Calculations with TPSS in VASP 6.6.1 give the volume per atom, formation energy, effective hole mass and effective electron mass listed below for 10 crystals that contain antimony.

```
crystal         structure  volume per atom (Å³)  formation energy (eV/atom)  hole mass (mₑ)  electron mass (mₑ)
Sb2As2Te5Se            Pm                30.492                       -0.06            0.11               0.551
CsRbAgSbCl6         F-43m                31.285                       -1.29            0.42               0.363
TaFeSb       half-Heusler                17.232                       -0.25            0.93               0.345
Al4SbAs3            P-43m                24.821                       -0.37            0.22               0.167
AlSb             wurtzite                29.897                       -0.13            0.23               0.157
AlGaSbP              Pmm2                24.845                       -0.26            0.16               0.153
Bi2Sb2Te5Se            Pm                33.819                       -0.21            0.26               0.124
MgSnSbP        I2_12_12_1                29.879                       -0.22            0.17               0.084
KGeSb              P6_3mc                31.787                       -0.28            0.28               0.075
AlGa2SbAs2          I-4m2                25.173                       -0.29            0.08               0.038
```

The formation energy and the volume per atom show no clear relation in this table. Among these crystals, the volume per atom of Bi2Sb2Te5Se is the largest, at 33.819 Å³. That of TaFeSb is the smallest, at 17.232 Å³.